For 6 point defects in crystals that contain ruthenium we list here the distance to the site's neighbours and change in volume per atom, which were obtained from calculations with SCAN, carried out in VASP 6.6.1.

| crystal | crystal structure | defect | mean distance to neighbours (Å) | change in volume (%) |
|---|---|---|---|---|
| Ir3RuO8 | Cmmm | Sb-doped, cell of 24 atoms | 1.991 | 1.563 |
| Al2Ru | I4/mmm | Cd-doped, cell of 48 atoms | 2.833 | 0.986 |
| NiRu | R-3m | Pt-doped, cell of 32 atoms | 2.611 | 0.900 |
| Ti3CoRuMo | P4mm | 16.7% Ta, +0.5% biaxial strain in the (001) plane | 2.707 | 0.435 |
| LaRu2P2 | I4/mmm | Cu-doped, cell of 25 atoms | 2.381 | 0.186 |
| RuSi | P2_13 | 25% Fe | 2.632 | −4.204 |

In this table the change in volume per atom does not follow the distance to the site's neighbours in any evident manner. With respect to distance to the site's neighbours, Pt-doped NiRu and RuSi with 25% Fe are almost alike, at 2.611 Å and 2.632 Å, yet the change in volume per atom is 0.900 % for the one and −4.204 % for the other.